**Point defects in crystals that contain barium: calculated change in volume per atom, distance to the site's neighbours and substitution energy**

We compute the change in volume per atom, distance to the site's neighbours and substitution energy of 10 point defects in crystals that contain barium with SevenNet-l3i5, using SevenNet 0.13.0, and collect the results in the table below.

| crystal | crystal structure | defect | change in volume (%) | mean distance to neighbours (Å) | substitution energy (eV) |
|---|---|---|---|---|---|
| Ba2AgIO6 | Fm-3m | Cl-doped, cell of 40 atoms | −2.8 | 2.1649 | 5.868 |
| BaO | NiAs type | Ca-doped, cell of 36 atoms | −1.7 | 2.5968 | −0.121 |
| BaMg2Tl | Heusler | Hg-doped, cell of 32 atoms | −0.9 | 3.2730 | −0.118 |
| BaCu4As2 | R-3m | S-doped, cell of 28 atoms | −0.4 | 2.7455 | −0.531 |
| BaTiO3 | R3m | Rb-doped, −1% biaxial strain in the (0001) plane, cell of 35 atoms | 0.1 | 2.9060 | 4.269 |
| Ba2ZrHfO6 | P4/mmm | F-doped, cell of 30 atoms | 0.7 | 2.2666 | −0.009 |
| Ba2CuO3 | Immm | F-doped, cell of 30 atoms | 1.1 | 2.2760 | −1.635 |
| BaCu2AsP | I4mm | Sb-doped, cell of 25 atoms | 1.5 | 2.7650 | 0.255 |
| BaCd2P2 | P-3m1 | Sn-doped, cell of 30 atoms | 2.2 | 2.8963 | 1.104 |
| Ba2TiSnO6 | P4mm | Cl-doped, cell of 40 atoms | 5.6 | 2.4554 | 3.375 |

The change in volume per atom ranges from −2.8 % for Cl-doped Ba2AgIO6 to 5.6 % for Cl-doped Ba2TiSnO6. The entries do not reveal a consistent dependence of the distance to the site's neighbours on the change in volume per atom. All defects are neutral, and their energies refer to atoms exchanged with the pure elements.